Crystals of space group Imm2: calculated minimum direct gaps

Calculations with B3LYP in VASP 6.6.1 give the minimum direct gaps listed below for 8 crystals of space group Imm2. The geometries used here come from a relaxation carried out beforehand with r2SCAN. The column of mean atomic mass requires no calculation, as it is determined by the formula.

| crystal | minimum direct gap (eV) | mean atomic mass (u) |
|---|---|---|
| Al3As2P | 2.95 | 44 |
| AlIn2P3 | 2.43 | 58 |
| Ga3As2P | 2.00 | 65 |
| Cd3TeSeS | 1.65 | 96 |
| AlIn2As3 | 1.32 | 80 |
| AlIn2Sb3 | 1.03 | 104 |
| In3As2P | 0.88 | 88 |
| Hg3TeSeS | 0.36 | 140 |

The minimum direct gap is largest for Al3As2P, at 2.95 eV, and smallest for Hg3TeSeS, at 0.36 eV. The table shows a tendency for the minimum direct gap to be smaller in crystals whose mean atomic mass is higher.

One exception concerns Cd3TeSeS and AlIn2As3. The mean atomic mass is higher for Cd3TeSeS (96 u) than for AlIn2As3 (80 u), while the minimum direct gap of Cd3TeSeS, at 1.65 eV, is larger than that of AlIn2As3, at 1.32 eV. The series Al3As2P 2.95 eV, Ga3As2P 2.00 eV, In3As2P 0.88 eV exchanges one element for the next heavier member of its group. At each step, the minimum direct gap becomes smaller.